The table below lists the band gaps of 7 crystals that contain indium, as calculated with SCAN in VASP 6.6.1. A prior relaxation with PBEsol provided the crystal structures on which these calculations are based. The mean atomic mass is not a calculated result. It follows directly from the chemical formula.

```
crystal,structure,mean atomic mass (u),band gap (eV)
AlIn3O6,R32,47,2.334
Sc3InN4,Pmm2,38,1.775
Al3In2P5,Imm2,47,1.558
GaInCdO4,R3m,52,1.096
Al2GaIn2As5,Cm,73,0.918
AlIn3P4,Pmmm,62,0.000
InNiAuPd,P3m1,119,0.000
```

Comparing the columns shows that a smaller band gap mostly accompanies a higher mean atomic mass, even if the pattern has exceptions. The comparison between AlIn3O6 and Sc3InN4 departs from this pattern, since AlIn3O6 has the higher mean atomic mass, 47 u against 38 u, while its band gap is larger, 2.334 eV against 1.775 eV.